Using PBE+D3(BJ) in GPAW 26.7.0, I worked out the effective electron mass and minimum optical phonon frequency for 12 crystals that contain phosphorus, and these calculated values make up the table below. The mean atomic mass was not calculated but simply worked out from each formula.

\begin{tabular}{lrrrr}
\hline
crystal & structure & electron mass (mₑ) & min. optical phonon at Γ (cm⁻¹) & mean atomic mass (u) \\
\hline
Zn2PI & R3m & 0.161 & 46.12 & 72 \\
Zn2PI & P3m1 & 0.183 & 43.66 & 72 \\
Mg2PCl & R3m & 0.190 & 69.61 & 29 \\
Mg2PBr & R3m & 0.190 & 55.44 & 40 \\
CuBiPCl & P3m1 & 0.277 & 34.09 & 85 \\
In2PBr & Pmn2\_1 & 0.302 & 21.74 & 85 \\
P2Se3 & P2\_1/c & 0.308 & 14.81 & 60 \\
CdPTe3 & C2/m & 0.334 & -33.97 & 105 \\
B2PN & Cmm2 & 0.424 & 65.86 & 17 \\
Be2PI & P3m1 & 0.481 & 72.04 & 44 \\
AlPTe2S2 & C2 & 0.531 & 49.18 & 63 \\
ZrPCl & P3m1 & 1.140 & 134.04 & 53 \\
\hline
\end{tabular}

Looking at the minimum optical phonon frequency, the two ends of the range are ZrPCl at 134.04 cm⁻¹ and CdPTe3 at -33.97 cm⁻¹. On the whole, crystals with a higher mean atomic mass have a lower minimum optical phonon frequency, although the pattern is not perfect. One exception concerns ZrPCl and B2PN. The mean atomic mass is higher for ZrPCl (53 u) than for B2PN (17 u), while the minimum optical phonon frequency of ZrPCl, at 134.04 cm⁻¹, is higher than that of B2PN, at 65.86 cm⁻¹. A further exception is found with Zn2PI (R3m) and P2Se3. Here Zn2PI (R3m) has the higher mean atomic mass (72 u against 60 u), yet its minimum optical phonon frequency is higher than that of P2Se3 (46.12 cm⁻¹ against 14.81 cm⁻¹). Where the table gives a negative phonon frequency, this is to be understood as an imaginary one, and it implies that the crystal is not stable in the structure shown.